## Crystals that contain silver: shear modulus and formation energy

This table holds calculated shear modulus and formation energy of 9 crystals that contain silver. Method: PBEsol, program: VASP 6.6.1.

```
crystal	shear modulus (GPa)	formation energy (eV/atom)
Y3Zn2Ag (P4/mmm)	33.6	-0.36
NaTa2AgO6 (Amm2)	97.5	-2.36
K2AgAs (Cmcm)	11.9	-0.37
ScAg2SbS4 (P2/m)	21.3	-0.69
Ca3Ag3BiP2 (P-6)	37.3	-0.69
AgIr3 (Cu3Au type)	117.6	0.48
Al3GaAg4O8 (R-3m)	59.9	-1.87
TiAlAg (P6_3/mmc)	59.9	-0.20
InAgHg2Te4 (I-42m)	14.2	-0.18
```

Of all crystals here, AgIr3 has the highest formation energy and NaTa2AgO6 the lowest. Sorting by the formation energy leaves the shear modulus without a clear pattern.